# Crystals that contain gold compared by densities of states near the Fermi level

The table below lists the densities of states near the Fermi level of 6 crystals that contain gold, as calculated with optB88-vdW in SIESTA. The structural parameters on which these values rest were obtained in an earlier relaxation with PBEsol. While the other quantities are calculated, the mean atomic mass is fixed by the chemical formula.

```
crystal,structure,DOS within 0.2 eV of the Fermi level (states/eV per atom),mean atomic mass (u)
GaAu,P2_13,0.28,133.3
Ag2AuSn,F-43m,0.23,132.9
CuAuSn2,P-3m1,0.32,124.5
La2AuIrSi2,Imm2,0.65,120.5
Nb3Au,Pm-3n,1.40,118.9
Mn2Ni4AuSi,R-3m,0.69,71.2
```

- For most pairs of crystals in the table, the one with the higher density of states near the Fermi level has the lower mean atomic mass.
- One departure from this pattern concerns GaAu and Ag2AuSn. The density of states near the Fermi level of GaAu is higher (0.28 states/eV per atom against 0.23 states/eV per atom), while its mean atomic mass is higher (133.3 u against 132.9 u).
- At the upper end of the density of states near the Fermi level values stands Nb3Au, with 1.40 states/eV per atom. At the lower end stands Ag2AuSn, with 0.23 states/eV per atom.